In this section we look at 7 crystals that contain hydrogen, whose band gaps were calculated with r2SCAN+rVV10 in the unnamed code and are given in the table below. The mean atomic mass in the table is not a result of the calculations but follows directly from the formula.

| crystal | band gap (eV) | mean atomic mass (u) |
|---|---|---|
| NbH2 (CdI2 type) | 0.00 | 32 |
| ScAlH6 (R-3) | 1.60 | 10 |
| AlH3 (R-3c) | 3.12 | 8 |
| NaH (P6_3/mmc) | 3.59 | 12 |
| NaH (zinc blende) | 4.00 | 12 |
| LiH (zinc blende) | 4.68 | 4 |
| KHCO3 (P2_1/c) | 5.86 | 17 |

In the table, KHCO3 has the largest band gap and NbH2 the smallest, with values of 5.86 eV and 0.00 eV respectively. The band gap does not appear to follow the mean atomic mass in any clear way across this table.